## Crystals that contain oxygen: band gap and effective electron mass

This record gives calculated band gap and effective electron mass for 13 crystals that contain oxygen. The calculations were run in SIESTA with vdW-DF. All calculations used structures previously relaxed at the PBEsol level.

\begin{tabular}{lrr}
\hline
crystal & band gap (eV) & electron mass (mₑ) \\
\hline
LaLuY2O6 (Pm) & 4.1 & 1.26 \\
Ba6SiGeO10 (I-42m) & 3.5 & 0.60 \\
Ba5Ta2Nb2O15 (P-3m1) & 3.2 & 0.88 \\
Sr5Ta2Nb2O15 (P-3m1) & 3.2 & 0.75 \\
Li2TaSbO6 (R3) & 3.1 & 0.69 \\
Li2TaAsO6 (R3) & 2.8 & 0.72 \\
LaNbPb2O6 (Amm2) & 2.6 & 0.57 \\
Rb2AgPO4 (P2\_1/m) & 2.5 & 0.48 \\
KNaTaNbO6 (Pmmm) & 1.9 & 0.41 \\
MgZnSn2O4 (Pm) & 1.7 & 0.45 \\
NaLiBi2O6 (R3) & 0.6 & 0.54 \\
BaAl2SnO6 (R32) & 0.4 & 0.23 \\
In2CuAuO4 (C2/m) & 0.3 & 0.52 \\
\hline
\end{tabular}

The upper end of the effective electron mass range was 1.26 mₑ, for LaLuY2O6. The lower end was 0.23 mₑ, for BaAl2SnO6. Crystals with a larger effective electron mass generally had a larger band gap as well. In2CuAuO4 and KNaTaNbO6 went against this trend. In2CuAuO4 had the larger effective electron mass of the two (0.52 mₑ against 0.41 mₑ), yet its band gap was smaller: 0.3 eV against 1.9 eV.